Density and band gap computed for crystals of space group I-4

The data set contains 9 crystals of space group I-4. For each, the density and band gap were calculated with PBEsol, using VASP 6.6.1.

| crystal | density (g/cm³) | band gap (eV) |
|---|---|---|
| Al4AsP3O16 | 2.31 | 4.958 |
| MgZnSi2As4 | 4.13 | 1.075 |
| AlCuSn2P4 | 4.30 | 0.663 |
| Ga5SbP4 | 4.59 | 1.256 |
| MgAg2SiSe4 | 4.94 | 1.038 |
| MgZnGe2Sb4 | 5.05 | 0.000 |
| MgAg2SnTe4 | 5.53 | 0.197 |
| Cd4SiSnO8 | 5.87 | 0.964 |
| CuAg2AsSe4 | 5.87 | 0.000 |

Crystals with a higher density tend to have a smaller band gap, although the relation is not strict. The tendency does not hold for Cd4SiSnO8 and MgZnGe2Sb4. Although the density of Cd4SiSnO8 is higher (5.87 g/cm³ compared with 5.05 g/cm³), its band gap, 0.964 eV, is larger than that of MgZnGe2Sb4, 0.000 eV. For the 3 crystals that contain phosphorus, the density averages 3.73 g/cm³. The other crystals average 5.23 g/cm³.